Sheets that contain sulfur and their calculated energy above the bulk and layer spacing

The table below lists the energy above the bulk and layer spacing of 8 sheets that contain sulfur, all of which were calculated with PBE+D3 in SIESTA.

```json
[
  {"crystal": "GaS", "form": "4 layers", "energy above the bulk (J/m²)": 0.35, "layer spacing (Å)": 7.77},
  {"crystal": "Sb4SeS5", "form": "3 layers", "energy above the bulk (J/m²)": 0.35, "layer spacing (Å)": 9.28},
  {"crystal": "Ga2In2Se3S", "form": "2 layers", "energy above the bulk (J/m²)": 0.31, "layer spacing (Å)": 8.21},
  {"crystal": "Sb2TeSeS", "form": "2 layers", "energy above the bulk (J/m²)": 0.52, "layer spacing (Å)": 9.58},
  {"crystal": "Sn4Se3S5", "form": "2 layers", "energy above the bulk (J/m²)": 0.38, "layer spacing (Å)": 5.97},
  {"crystal": "LaBiS2O", "form": "2 layers", "energy above the bulk (J/m²)": 0.75, "layer spacing (Å)": 14.02},
  {"crystal": "SiS2", "form": "2 layers", "energy above the bulk (J/m²)": 0.30, "layer spacing (Å)": 6.12},
  {"crystal": "Sb2S3", "form": "3 layers", "energy above the bulk (J/m²)": 0.39, "layer spacing (Å)": 9.11}
]
```

The highest energy above the bulk in the table belongs to LaBiS2O (0.75 J/m²), and the lowest to SiS2 (0.30 J/m²). The table suggests that a higher energy above the bulk goes, more often than not, with a larger layer spacing. This tendency does not hold everywhere. Sn4Se3S5 has a higher energy above the bulk than Ga2In2Se3S (0.38 J/m² against 0.31 J/m²), yet its layer spacing of 5.97 Å is smaller than the 8.21 Å of Ga2In2Se3S.